**Calculated values of surface energy and mean nearest-neighbour distance across films that contain nitrogen**

The table that follows reports the surface energy and mean nearest-neighbour distance of 13 films that contain nitrogen, each calculated with PET-MAD-S 1.6 in UPET.

| crystal | crystal structure | film | surface energy (J/m²) | mean nearest-neighbour distance (Å) |
|---|---|---|---|---|
| AlN(110) | zinc blende | 6.2 Å | 2.48 | 1.815 |
| GaAlN2(11-20) | P3m1 | 7.9 Å | 2.19 | 1.855 |
| V2N(110) | I4_1/amd | 4.2 Å | 3.10 | 1.876 |
| ScGaN2(11-20) | P3m1 | 8.4 Å | 1.50 | 1.943 |
| TiMoN(110) | I4_1md | 7.4 Å | 3.21 | 1.987 |
| Ta3CN2(010) | Amm2 | 4.6 Å | 3.14 | 2.009 |
| Ga2AsN(11-20) | R3m | 7.1 Å | 0.26 | 2.039 |
| Ti4C3N(11-20) | R-3m | 7.6 Å | 3.81 | 2.064 |
| YSc2AlN4(11-20) | R3m | 7.9 Å | 2.52 | 2.079 |
| SrZn2N2(11-20) | P-3m1 | 7.1 Å | 1.19 | 2.124 |
| Sc3InN4(11-20) | R-3m | 8.0 Å | 2.72 | 2.144 |
| ScInN2(11-20) | R-3m | 9.9 Å | 2.33 | 2.157 |
| YN(001) | rock salt | 7.4 Å | 1.17 | 2.370 |

Sorting the crystals by surface energy brings no visible order to their mean nearest-neighbour distance. The highest surface energy in the table belongs to Ti4C3N(11-20) (3.81 J/m²), and the lowest belongs to Ga2AsN(11-20) (0.26 J/m²).